# Calculated values of longitudinal speed of sound and maximum zone-centre phonon frequency without LO shift for a set of crystals of space group P3m1

For this table we calculated the longitudinal speed of sound and maximum zone-centre phonon frequency without LO shift of 20 crystals of space group P3m1, using PBEsol as implemented in the unnamed plane-wave code. Calculations of this kind do not show whether all of these crystals can actually be made, and some of them exist only on paper.

| crystal | longitudinal speed of sound (km/s) | max. phonon at Γ, no LO shift (cm⁻¹) |
|---|---|---|
| MgZnHgTe3 | 3.248 | 259 |
| InSbAsN | 4.054 | 449 |
| Zn2Cd2TeS3 | 4.098 | 321 |
| AlIn2Sb2P | 4.143 | 407 |
| InCuPd2 | 4.280 | 235 |
| In3NiPd | 4.395 | 202 |
| Zn5HgSe2S4 | 4.488 | 332 |
| TaNbGe | 4.507 | 277 |
| Mg6TeSeS4 | 5.169 | 395 |
| Al3CuAg | 5.178 | 336 |
| Al3SbAs2 | 5.316 | 367 |
| Ga6SbP5 | 5.407 | 371 |
| TaWMoAs3 | 5.480 | 292 |
| TiTa3N2 | 5.696 | 601 |
| Ti2AlCu | 6.076 | 323 |
| Ga6AsPN4 | 6.142 | 636 |
| GaBP2 | 7.399 | 727 |
| NbVCO | 7.826 | 705 |
| Al2GaB3P6 | 8.264 | 729 |
| Si7GeC8 | 11.280 | 931 |

Looking at maximum zone-centre phonon frequency without LO shift and longitudinal speed of sound side by side, most crystals with a higher maximum zone-centre phonon frequency without LO shift also show a higher longitudinal speed of sound. An example that goes the other way: the maximum zone-centre phonon frequency without LO shift of InSbAsN (449 cm⁻¹) is higher than that of TaWMoAs3 (292 cm⁻¹), and still InSbAsN has a lower longitudinal speed of sound, 4.054 km/s compared with 5.480 km/s. If you split the table, the 3 crystals that contain zinc come to a mean longitudinal speed of sound of 3.945 km/s, compared with 5.918 km/s for the rest.